Calculated mean nearest-neighbour distance, effective hole mass and effective electron mass for crystals of three elements

Below are the mean nearest-neighbour distance, effective hole mass and effective electron mass for 10 crystals of three elements, calculated with PBE as implemented in the unnamed plane-wave code.

```
crystal,mean nearest-neighbour distance (Å),hole mass (mₑ),electron mass (mₑ)
Ag2SiO3 (Cmcm),1.8190,1.2,0.648
TiSi3C4 (P3m1),1.9156,0.7,0.982
YGa2N3 (Cmcm),2.0313,0.3,0.147
ScAuO2 (R-3m),2.0777,0.4,0.625
LuInO3 (R-3c),2.0848,0.6,0.270
Ag8SO3 (F-43m),2.1174,0.6,0.416
Ga3InP4 (R3m),2.4015,0.2,0.085
Ga3In2P5 (C2),2.4253,0.2,0.074
TaFeSb (half-Heusler),2.5784,1.0,0.350
TiPtSn (half-Heusler),2.6979,0.7,0.592
```

On the whole, a larger effective hole mass goes along with a larger effective electron mass in this set. The trend breaks for TaFeSb relative to ScAuO2, where a larger effective hole mass (1.0 mₑ rather than 0.4 mₑ) comes with an effective electron mass that is smaller, namely 0.350 mₑ rather than 0.625 mₑ. The effective electron mass is largest for TiSi3C4, at 0.982 mₑ, and smallest for Ga3In2P5, at 0.074 mₑ. For the 3 crystals that contain gallium, the mean effective electron mass is 0.102 mₑ. The rest of the table averages 0.555 mₑ.